I ran r2SCAN calculations in the unnamed code for 15 crystals that contain tin, and the table gives their density of states near the Fermi level and formation energy.

| crystal | structure | DOS within 0.2 eV of the Fermi level (states/eV per atom) | formation energy (eV/atom) |
|---|---|---|---|
| GeSn | P3m1 | 0.118 | 0.0973 |
| Sn2C | antifluorite | 0.273 | 1.4951 |
| Cu2PdSn | P-6m2 | 0.437 | 0.0941 |
| Ni3Sn4 | C2/m | 0.391 | -0.1745 |
| Cd2SnSe3 | P-3m1 | 0.059 | -0.5792 |
| In2Ni2SnSb | P-4m2 | 0.410 | -0.1654 |
| SrSn2Sb2 | P-3m1 | 0.495 | -0.3215 |
| AgPdSn | I4/mmm | 0.320 | -0.2328 |
| CuSn3 | P4/mmm | 0.437 | 0.2479 |
| MgZnSn | half-Heusler | 0.195 | -0.1229 |
| Cu4AgSn | C2 | 0.271 | 0.0885 |
| SrSnP | P4/nmm | 0.263 | -0.8781 |
| InPd2Sn | P4/mmm | 0.358 | -0.2802 |
| SnC7 | P3m1 | 0.124 | 0.9385 |
| Ga7Sn | R3 | 0.375 | 0.1300 |

In this table, the density of states near the Fermi level and the formation energy show no clear relation. At the top of the formation energy range is Sn2C with 1.4951 eV/atom, and at the bottom is SrSnP with -0.8781 eV/atom.